## Films that contain nitrogen, calculated work function and density of states near the Fermi level

The table below lists the work function and density of states near the Fermi level of 9 films that contain nitrogen, calculated with optB86b-vdW in VASP. The structures used here had been relaxed beforehand with PBEsol.

```json
[
  {"crystal": "Zr4CN(010)", "crystal structure": "Cmmm", "film": "7.7 Å", "work function (eV)": 3.381, "DOS within 0.2 eV of the Fermi level (states/eV per atom)": 0.8},
  {"crystal": "Zr2HfN3(001)", "crystal structure": "Immm", "film": "4.8 Å", "work function (eV)": 3.426, "DOS within 0.2 eV of the Fermi level (states/eV per atom)": 0.6},
  {"crystal": "Nb3Mo2N5(11-20)", "crystal structure": "–", "film": "7 Å, Mo at the surface", "work function (eV)": 4.759, "DOS within 0.2 eV of the Fermi level (states/eV per atom)": 0.6},
  {"crystal": "Ta2Nb3N5(11-20)", "crystal structure": "–", "film": "7 Å, Ta at the surface", "work function (eV)": 4.684, "DOS within 0.2 eV of the Fermi level (states/eV per atom)": 0.6},
  {"crystal": "Nb3V2N5(11-20)", "crystal structure": "–", "film": "7 Å, V at the surface", "work function (eV)": 4.313, "DOS within 0.2 eV of the Fermi level (states/eV per atom)": 0.5},
  {"crystal": "WN(11-20)", "crystal structure": "WC type", "film": "10.0 Å", "work function (eV)": 4.690, "DOS within 0.2 eV of the Fermi level (states/eV per atom)": 0.5},
  {"crystal": "Ba2N(11-20)", "crystal structure": "R-3m", "film": "9.8 Å", "work function (eV)": 2.392, "DOS within 0.2 eV of the Fermi level (states/eV per atom)": 0.4},
  {"crystal": "TaMoN2(10-10)", "crystal structure": "P-3m1", "film": "9.9 Å", "work function (eV)": 4.459, "DOS within 0.2 eV of the Fermi level (states/eV per atom)": 0.4},
  {"crystal": "InN(110)", "crystal structure": "rock salt", "film": "11.5 Å", "work function (eV)": 4.650, "DOS within 0.2 eV of the Fermi level (states/eV per atom)": 0.2}
]
```

We found no clear connection between the density of states near the Fermi level and the work function of these crystals. Nb3Mo2N5(11-20) came out with the largest work function, 4.759 eV, while Ba2N(11-20) had the smallest work function, 2.392 eV.